The table below lists the effective electron mass, band gap and effective hole mass of 9 crystals that contain tin, calculated with PBE in GPAW. The crystal structures were relaxed with rev-vdW-DF2 before these calculations. Unlike the other columns, the mean atomic mass follows from the formula alone and was not calculated.

\begin{tabular}{lrrrrr}
\hline
crystal & structure & electron mass (mₑ) & band gap (eV) & mean atomic mass (u) & hole mass (mₑ) \\
\hline
Ge3SnSe4 & Cc & 0.2 & 0.687 & 81.56 & 0.5 \\
Sn2SbS2Br3 & Cmc2\_1 & 0.3 & 0.825 & 82.88 & 1.9 \\
Ge3SnI8 & P-6m2 & 0.9 & 1.310 & 112.65 & 1.2 \\
Sn8TeSe5S2 & Pm & 0.2 & 0.549 & 96.02 & 0.3 \\
CuSn2SbBr8 & P4mm & 1.3 & 0.473 & 88.50 & 1.3 \\
Sn2Pb2Se3S & Pm & 0.2 & 0.437 & 115.10 & 0.2 \\
Ge3SnBr8 & P-6m2 & 1.3 & 1.713 & 81.32 & 1.8 \\
Ge3SnSe4 & P-1 & 0.2 & 0.670 & 81.56 & 0.3 \\
Sn2SbS2Cl3 & Cmc2\_1 & 0.4 & 0.832 & 66.21 & 2.4 \\
\hline
\end{tabular}

On the whole, the effective electron mass follows the effective hole mass, with a larger effective hole mass usually accompanied by a larger effective electron mass. For Sn2SbS2Cl3 and CuSn2SbBr8, the tendency is reversed. Although Sn2SbS2Cl3 has the larger effective hole mass (2.4 mₑ against 1.3 mₑ), its effective electron mass of 0.4 mₑ is smaller than that of CuSn2SbBr8, 1.3 mₑ. Among these crystals, the largest effective hole mass belongs to Sn2SbS2Cl3, at 2.4 mₑ, and the smallest to Sn2Pb2Se3S, at 0.2 mₑ. Split by whether they contain selenium, the crystals give mean values of effective hole mass of 0.3 mₑ for the 4 that do and 1.7 mₑ for those that do not.

As is usual for PBE, the band gaps here are likely smaller than measured.